Calculated substitution energy and change in volume per atom of phosphorus-doped crystals that contain sulfur

Listed below are the substitution energy and change in volume per atom of 8 phosphorus-doped crystals that contain sulfur. None of the values is taken from experiment: each was calculated with r2SCAN, with the unnamed code used for the runs.

```
crystal     crystal structure                     defect  substitution energy (eV)  change in volume (%)
BaAl2Se2S2               Cccm  P-doped, cell of 28 atoms                      3.01                 0.397
ZnS                       R3m  P-doped, cell of 40 atoms                      2.58                 0.118
LiScS2                   R-3m  P-doped, cell of 52 atoms                      3.38                 0.265
SrS                 rock salt  P-doped, cell of 54 atoms                      3.82                 0.381
Cd5S4O                  I-4m2  P-doped, cell of 30 atoms                      2.59                 0.261
Zn6Se5S                  P3m1  P-doped, cell of 48 atoms                      2.44                 0.036
Ga2Ag2TeS3                 C2  P-doped, cell of 32 atoms                      1.65                -0.053
Nb3S4                  P6_3/m  P-doped, cell of 28 atoms                      0.65                 0.042
```

A tendency can be seen in the table: where the change in volume per atom is larger, the substitution energy is usually higher too. An exception to this is found in P-doped BaAl2Se2S2 and P-doped LiScS2. The change in volume per atom of P-doped BaAl2Se2S2 is larger (0.397 % against 0.265 %), yet its substitution energy is lower, at 3.01 eV compared with 3.38 eV. The highest substitution energy in the table is found for P-doped SrS, at 3.82 eV, and the lowest substitution energy for P-doped Nb3S4, at 0.65 eV.